The values of density, volume per atom and minimum direct gap in this table are calculated, not measured. They come from PBEsol runs in VASP for 7 crystals of space group I-4. The mean atomic mass is not a calculated result. It follows from the formula. Calculations of this kind do not show whether all of these crystals can be made. Some exist only on paper.

| crystal | density (g/cm³) | volume per atom (Å³) | minimum direct gap (eV) | mean atomic mass (u) |
|---|---|---|---|---|
| VBO4 | 2.308 | 15.1 | 2.96 | 21 |
| NbSbS4 | 3.425 | 27.7 | 0.63 | 57 |
| SiPbS4 | 3.958 | 25.4 | 0.99 | 61 |
| YV2AlO8 | 4.599 | 10.4 | 2.06 | 29 |
| GaCu2BSe4 | 5.723 | 19.0 | 0.92 | 65 |
| ZrHfTiSiO8 | 6.467 | 10.1 | 3.44 | 39 |
| LaScAlBiO6 | 7.266 | 11.8 | 2.39 | 52 |

The minimum direct gap ranges from 0.63 eV for NbSbS4 to 3.44 eV for ZrHfTiSiO8. In this table, the minimum direct gap tends to be smaller where the volume per atom is larger. Compare VBO4 with YV2AlO8. The volume per atom of VBO4 is larger, at 15.1 Å³ versus 10.4 Å³. Its minimum direct gap, at 2.96 eV versus 2.06 eV, is larger all the same. Split the table into the 4 crystals that contain oxygen and the rest. The mean minimum direct gap is 2.71 eV for the first group and 0.85 eV for the second.